Below are the calculated density of states near the Fermi level and maximum atomic spin moment of 8 iron-doped crystals. The calculations used HSE06 as implemented in the unnamed plane-wave code. The geometries of the crystals come from an earlier relaxation with r2SCAN.

```
crystal,crystal structure,defect,DOS within 0.4 eV of the Fermi level (states/eV per atom),max. spin moment of an atom (μB)
BaRu2O6,P-31m,"Fe-doped, cell of 27 atoms",0.00,2.71
CuAsS,Pnma,"Fe-doped, cell of 24 atoms",0.02,2.84
Ba4LaRu3O12,C2/m,"Fe-doped, cell of 40 atoms",0.02,1.78
Cu3Pt,Cu3Au type,"Fe-doped, cell of 32 atoms",0.23,3.41
AuSn,NiAs type,"Fe-doped, cell of 32 atoms",0.28,3.12
Mn3Al10,P6_3/mmc,"Fe-doped, cell of 26 atoms",0.29,2.97
TiPt3,Cu3Au type,"Fe-doped, cell of 32 atoms",0.30,3.06
Rh,fcc,"Fe-doped, cell of 27 atoms",0.92,3.79
```

There is a general tendency for a larger maximum atomic spin moment to go with a higher density of states near the Fermi level. The tendency does not hold for Fe-doped Cu3Pt and Fe-doped Mn3Al10. Although the maximum atomic spin moment of Fe-doped Cu3Pt is larger (3.41 μB compared with 2.97 μB), its density of states near the Fermi level of 0.23 states/eV per atom is lower than the 0.29 states/eV per atom of Fe-doped Mn3Al10. Among these crystals, Fe-doped Rh has the highest density of states near the Fermi level, 0.92 states/eV per atom, and Fe-doped BaRu2O6 has the lowest, 0.00 states/eV per atom.